Calculations with UPET 0.3.1 at the PET-OMAD-S level furnish the Debye temperature and volume per atom of the 9 crystals of space group Pmmm collected in the following table.

\begin{tabular}{lrr}
\hline
crystal & elastic Debye temperature (K) & volume per atom (Å³) \\
\hline
YTaB4 & 708.6 & 10.177 \\
ZrMoSi2 & 436.8 & 15.670 \\
Ti2Nb2PdSi3 & 412.9 & 14.778 \\
Zn2PdPt & 310.4 & 13.829 \\
LiYAuP2 & 300.6 & 16.637 \\
Ta2AlCu & 292.3 & 15.443 \\
CsGeI2Cl & 152.3 & 36.014 \\
CsSnI2Cl & 115.2 & 40.473 \\
CsPbI2Cl & 90.7 & 42.070 \\
\hline
\end{tabular}

A higher Debye temperature tends to go with a smaller volume per atom in this table. Compare ZrMoSi2 with Zn2PdPt. With 436.8 K against 310.4 K, ZrMoSi2 has a higher Debye temperature, yet its volume per atom of 15.670 Å³ is larger than the 13.829 Å³ of Zn2PdPt.